Below are volume per atom and density of states near the Fermi level for 12 crystals that contain zirconium. Every value is a calculated result. The calculations used PBEsol and were run in the unnamed plane-wave code.

| crystal | structure | volume per atom (Å³) | DOS within 0.2 eV of the Fermi level (states/eV per atom) |
|---|---|---|---|
| ZrHfTi2N4 | P4mm | 10.6 | 0.4 |
| Zr2NbN3 | P-3m1 | 11.3 | 0.4 |
| Zr3Ta2CN4 | I4/mmm | 11.4 | 0.3 |
| Zr3CN2 | I4/mmm | 12.1 | 0.3 |
| ZrHfC2 | I4_1/amd | 12.5 | 0.1 |
| ZrHfCo4Si4 | C2/m | 13.1 | 0.5 |
| ZrInNi2 | P6_3/mmc | 15.6 | 0.7 |
| ZrTiSi2 | P2_1/m | 16.0 | 0.3 |
| ZrCu | Cmcm | 16.9 | 0.9 |
| ZrTa | CsCl type | 19.6 | 1.9 |
| Zr2Ir | I4/mcm | 19.7 | 1.2 |
| Zr3Ag | Cu3Au type | 20.5 | 1.3 |

In this table, a higher density of states near the Fermi level tends to go with a larger volume per atom. The tendency has exceptions. ZrHfTi2N4 and ZrHfC2 are an example of an exception. Although the density of states near the Fermi level of ZrHfTi2N4 is higher, at 0.4 states/eV per atom against 0.1 states/eV per atom, its volume per atom is smaller, at 10.6 Å³ against 12.5 Å³. Another exception is Zr2NbN3 compared with ZrTiSi2. Zr2NbN3 has the higher density of states near the Fermi level, at 0.4 states/eV per atom against 0.3 states/eV per atom. Its volume per atom is nonetheless smaller, at 11.3 Å³ against 16.0 Å³. Of all crystals in the table, ZrTa has the highest density of states near the Fermi level, with 1.9 states/eV per atom. ZrHfC2 has the lowest, with 0.1 states/eV per atom.